What you see in the table are the minimum direct gaps of 10 crystals that contain antimony, calculated with r2SCANh using VASP 6.6.1. One thing to keep in mind is that the structures were relaxed with PBE before these calculations were done. Keep in mind that the mean atomic mass comes from the formula, not from the calculations.

| crystal | structure | mean atomic mass (u) | minimum direct gap (eV) |
|---|---|---|---|
| NbSbO5 | Cc | 42.09 | 3.38 |
| Ga2InSbAs2 | P3m1 | 87.64 | 0.23 |
| AlIn3SbP3 | Amm2 | 73.27 | 1.02 |
| ZnSnSb2 | I-42d | 106.90 | 0.40 |
| AlGa2Sb3 | P6_3mc | 88.62 | 0.84 |
| Al4SbAsP2 | Cm | 45.82 | 1.67 |
| InSb | wurtzite | 118.29 | 0.16 |
| AlGaIn2Sb4 | R3m | 101.67 | 0.30 |
| Al3Sb2As | Imm2 | 66.56 | 2.00 |
| Al4SbAs2P | Amm2 | 51.31 | 1.58 |

Of all the crystals here, NbSbO5 has the largest minimum direct gap, at 3.38 eV, and InSb has the smallest, at 0.16 eV. In general, a higher mean atomic mass comes with a smaller minimum direct gap in this table, with some exceptions. Not every pair fits. For ZnSnSb2 the mean atomic mass is 106.90 u and for Ga2InSbAs2 it is 87.64 u, so ZnSnSb2 is ahead there. Its minimum direct gap, however, is larger: 0.40 eV for ZnSnSb2, 0.23 eV for Ga2InSbAs2.